**Results on mean nearest-neighbour distance and surface energy for films with (11-20) faces that contain nitrogen**

This report covers 7 films with (11-20) faces that contain nitrogen. Their mean nearest-neighbour distance and surface energy were obtained from LDA calculations carried out in the unnamed plane-wave code and are given in the following table.

```
crystal           crystal structure    film  mean nearest-neighbour distance (Å)  surface energy (J/m²)
NbN(11-20)                  WC type  14.6 Å                               2.1589                   3.39
MoN(11-20)                 P6_3/mmc   7.0 Å                               2.0742                   2.92
BN(11-20)                  wurtzite   7.7 Å                               1.4834                   2.83
Y2ScInN4(11-20)                R-3m   6.7 Å                               2.1348                   2.22
MgSnN2(11-20)                   R3m   6.7 Å                               1.9885                   1.59
Ga5AsP2N2(11-20)                R3m   7.2 Å                               2.0668                   0.54
In4As3N(11-20)                  R3m  10.2 Å                               2.4105                   0.41
```

Among all entries, the mean nearest-neighbour distance is largest for In4As3N(11-20), with 2.4105 Å, and smallest for BN(11-20), with 1.4834 Å. Within this set of crystals, the surface energy gives no reliable indication of the mean nearest-neighbour distance.